### Crystals that contain sulfur: computed mean nearest-neighbour distance, density and minimum direct gap

Below are the mean nearest-neighbour distance, density and minimum direct gap of 12 crystals that contain sulfur. These were computed, not measured. We used r2SCAN0 as run in VASP. We did not calculate the mean atomic mass. We read it off the chemical formula. These were calculated crystals. The calculations did not show that all can be made, and some exist only on paper.

| crystal | mean nearest-neighbour distance (Å) | mean atomic mass (u) | density (g/cm³) | minimum direct gap (eV) |
|---|---|---|---|---|
| PbS (rock salt) | 2.9782 | 119.6 | 7.52 | 1.6 |
| KScS2 (R-3m) | 2.7420 | 37.0 | 2.69 | 4.7 |
| NaScS2 (R-3m) | 2.6565 | 33.0 | 2.75 | 4.7 |
| InCdSbS (R3m) | 2.6112 | 95.3 | 5.29 | 1.2 |
| ScRhS (half-Heusler) | 2.5410 | 60.0 | 5.91 | 1.2 |
| InCdPS (R3m) | 2.5229 | 72.6 | 4.78 | 2.5 |
| ZnAg2GeSe2S2 (Fmm2) | 2.3561 | 72.0 | 5.21 | 2.0 |
| AgGaS2 (P-4m2) | 2.3528 | 60.4 | 4.71 | 2.9 |
| ZnCu2GeSe2S2 (Fmm2) | 2.3001 | 60.9 | 5.04 | 2.2 |
| HfBeAg2S4 (I-42m) | 2.2759 | 66.4 | 5.21 | 4.0 |
| BeAg2SnS4 (I-42m) | 2.2734 | 59.0 | 4.66 | 2.5 |
| Cu2S (Pn-3m) | 2.1370 | 53.1 | 4.40 | 3.6 |

Minimum direct gap and density tended to move in opposite directions. A larger minimum direct gap usually came with a lower density. Compare HfBeAg2S4 with BeAg2SnS4. The minimum direct gap of HfBeAg2S4 was 4.0 eV, that of BeAg2SnS4 was 2.5 eV. The density came to 5.21 g/cm³ and 4.66 g/cm³. So the density of HfBeAg2S4 was higher, against the tendency.